**Table of band gaps: crystals that contain oxygen**

For 14 crystals that contain oxygen we calculated the band gaps with PW91 in SIESTA. The values are set out in the following table. All structures were first relaxed at the PBEsol level. The mean atomic mass is not a calculated result: it follows directly from the chemical formula.

| crystal | mean atomic mass (u) | band gap (eV) |
|---|---|---|
| LiAlO2 (P4_12_12) | 16 | 4.768 |
| Li2MnO2 (P-3m1) | 20 | 1.278 |
| AlGaO3 (Pm) | 29 | 2.906 |
| MgZnO2 (Pmn2_1) | 30 | 2.011 |
| MgNi2O3 (P-3m1) | 32 | 0.478 |
| Zr3TiO8 (P-4m2) | 37 | 2.327 |
| ZrO2 (P4_2/nmc) | 41 | 3.986 |
| Sr2TiTaO6 (P4/mmm) | 50 | 0.000 |
| TiIrO4 (P2_1/c) | 51 | 0.000 |
| WTeO6 (P4cc) | 51 | 0.000 |
| W3MoO12 (I4mm) | 52 | 0.269 |
| Hf2TiTaO8 (P2) | 59 | 0.000 |
| Ba2LaTaO6 (P4/mmm) | 69 | 0.000 |
| Ba2LuAg3O6 (P4/mmm) | 72 | 0.000 |

For the 3 entries that contain tantalum, the mean band gap is 0.000 eV. The remaining entries have a mean of 1.638 eV. The data suggest that the mean atomic mass is generally lower for crystals with a larger band gap. Compare ZrO2 with Li2MnO2: band gap 3.986 eV against 1.278 eV, mean atomic mass 41 u against 20 u. Here the larger band gap comes with a higher mean atomic mass, contrary to the tendency.